## Lattice parameter a and elastic constant C44 of crystals with the Heusler structure

Values of lattice parameter a and elastic constant C44 for 6 crystals with the Heusler structure are given below. They were calculated with the unnamed plane-wave code at the r2SCAN level.

```
crystal   a (Å)  C44 (GPa)
LiAl2Rh  5.9929      106.8
LiSc2Co  6.4140       16.3
LiPd2Pb  6.4335       39.0
LiZn2Rh  5.9581       81.8
TaNb2W   6.5231       44.5
LiIr2Si  5.7693      124.4
```

TaNb2W has the largest lattice parameter a in the table, at 6.5231 Å. LiIr2Si has the smallest, at 5.7693 Å. In most cases, the crystal with the larger lattice parameter a has the lower elastic constant C44. Compare TaNb2W with LiSc2Co. The lattice parameter a is 6.5231 Å for TaNb2W and 6.4140 Å for LiSc2Co. The elastic constant C44 is 44.5 GPa for TaNb2W and 16.3 GPa for LiSc2Co, so TaNb2W has the higher elastic constant C44 despite its larger lattice parameter a.